For 12 films with (001) faces that contain oxygen, the mean nearest-neighbour distance, minimum direct gap, ionisation energy and electron affinity given below were calculated with r2SCAN using VASP.

| crystal | crystal structure | film | mean nearest-neighbour distance (Å) | minimum direct gap (eV) | ionisation energy (eV) | electron affinity (eV) |
|---|---|---|---|---|---|---|
| CsClO4(001) | F-43m | 8.1 Å | 1.7528 | 6.4 | 7.468 | 1.05 |
| ScTaO4(001) | P2_1 | 5.1 Å | 1.9703 | 3.9 | 4.688 | 1.11 |
| CaSO4(001) | Cmcm | 10.5 Å | 1.6164 | 6.9 | 7.475 | 1.15 |
| LiScO2(001) | P4_12_12 | 6.6 Å | 1.9085 | 3.9 | 5.197 | 1.33 |
| Ba2PdO3(001) | Immm | 6.6 Å | 2.2831 | 0.7 | 2.398 | 2.04 |
| MgZnO2(001) | I4_1/amd | 4.3 Å | 2.1019 | 3.3 | 4.657 | 2.88 |
| NbAlO4(001) | C2/m | 12.3 Å | 1.8586 | 3.8 | 7.152 | 3.44 |
| NbInO4(001) | P2/c | 7.7 Å | 1.9297 | 3.1 | 6.864 | 3.79 |
| TiO2(001) | rutile | 4.4 Å | 1.8688 | 1.8 | 5.643 | 3.90 |
| Ta2ZnO6(001) | P4_2/mnm | 13.7 Å | 1.9203 | 3.1 | 7.669 | 4.60 |
| AgReO4(001) | I4_1/a | 5.7 Å | 1.8609 | 2.4 | 7.319 | 5.09 |
| GeO2(001) | P4_12_12 | 12.6 Å | 1.7261 | 2.7 | 8.342 | 5.65 |

The mean nearest-neighbour distance is largest for Ba2PdO3(001), with 2.2831 Å, and smallest for CaSO4(001), with 1.6164 Å. A higher ionisation energy tends to go with a smaller mean nearest-neighbour distance, although not in every case. One departure from the trend concerns Ta2ZnO6(001) and NbAlO4(001). The ionisation energy is 7.669 eV for Ta2ZnO6(001) and 7.152 eV for NbAlO4(001), while the mean nearest-neighbour distance is 1.9203 Å and 1.8586 Å respectively, so the mean nearest-neighbour distance of Ta2ZnO6(001) is larger.